For this part of the work we calculated the volume per atom, formation energy and minimum direct gap of 8 crystals that contain lithium, using PBEsol as implemented in Quantum ESPRESSO 7.5, and the results are collected in the table below. The mean atomic mass in the table is not a result of the calculations but follows directly from the formula. Whether each of these crystals can be prepared is not something the calculations can answer, and a number of them exist only on paper.

```
crystal    structure  volume per atom (Å³)  mean atomic mass (u)  formation energy (eV/atom)  minimum direct gap (eV)
Li2CuAgS2      P-6m2                15.531                 41.57                     -0.5990                     0.19
Li4LaNbN4       P2/m                11.105                 31.56                     -0.9279                     0.93
Na6LiAuS4       C2/m                22.750                 39.17                     -0.9811                     2.75
LiAgH2O2        Pma2                 9.245                 24.80                     -1.0104                     1.88
NaLiSe        P4/nmm                19.713                 36.30                     -1.1676                     2.40
CsLiH2O2          Pm                15.178                 28.98                     -1.4006                     3.05
NaLiCl2       P4/mmm                19.461                 25.21                     -1.8280                     5.43
Li4GeO4         Cmcm                 9.568                 18.27                     -2.0501                     4.24
```

Looking across the table, the minimum direct gap and the formation energy mostly move in opposite directions, so that a larger minimum direct gap usually comes with a lower formation energy. Against this trend, Na6LiAuS4 combines a larger minimum direct gap than LiAgH2O2 (2.75 eV versus 1.88 eV) with a formation energy that is higher (-0.9811 eV/atom versus -1.0104 eV/atom). If we group together the 3 crystals that contain sodium, their mean minimum direct gap comes to 3.53 eV, while the other crystals average 2.06 eV. The minimum direct gap ranges from 0.19 eV for Li2CuAgS2 up to 5.43 eV for NaLiCl2.